# Crystals that contain aluminium compared by volume per atom, formation energy and Young's modulus

Values of volume per atom, formation energy and Young's modulus were computed with PET-OMat-S in UPET for 15 crystals that contain aluminium. They are listed below. Unlike the other columns, the mean atomic mass is not calculated but taken from the formula.

```
crystal        structure  mean atomic mass (u)  volume per atom (Å³)  formation energy (eV/atom)  Young's modulus (GPa)
Al3NiCuRh           Amm2                  51.0                  13.0                      -0.648                 167.11
Al5BP6                Cm                  27.6                  19.1                      -0.504                 137.84
Al3AsP2               Cm                  36.3                  21.7                      -0.574                 110.77
Al3AsP2            I-4m2                  36.3                  21.7                      -0.574                 110.72
Sc2AlGaN4            I-4                  30.3                  12.8                      -1.260                 164.05
Al5As2P3             R3m                  37.8                  21.9                      -0.562                 109.33
Sc3AlN4             R-3m                  27.2                  10.8                      -1.743                 337.06
Ti3CrAlN5             Cm                  29.3                   9.2                      -1.375                 368.96
Al3InSb3As           R3m                  79.5                  29.9                      -0.181                  68.00
Al3GaIn2Sb5As         Cm                  88.7                  31.0                      -0.155                  63.59
Al2Ga4As5P            Cm                  61.5                  23.2                      -0.396                 100.21
Ti2AlPt2P            R3m                  90.6                  17.5                      -0.876                 131.65
Al6CoAg4Pt        P4/mmm                  70.6                  15.5                      -0.266                  56.90
Ti3Al3Ru2           Pmm2                  53.3                  15.1                      -0.485                 141.15
Al5Ru               R-3c                  39.3                  15.0                      -0.277                 117.71
```

The highest Young's modulus in the table is that of Ti3CrAlN5, 368.96 GPa, and the lowest is that of Al6CoAg4Pt, 56.90 GPa. A larger volume per atom usually goes together with a lower Young's modulus in this table. The trend is broken by Al5As2P3 and Al6CoAg4Pt. With 21.9 Å³, Al5As2P3 has a larger volume per atom than Al6CoAg4Pt with 15.5 Å³, but the Young's modulus of Al5As2P3 (109.33 GPa) is higher than that of Al6CoAg4Pt (56.90 GPa). For the 3 crystals that contain nitrogen, the mean Young's modulus is 290.02 GPa. The rest have a mean of 109.58 GPa.

Not all of these crystals are necessarily possible to make, and this is not shown by calculations of this kind. Some exist only on paper.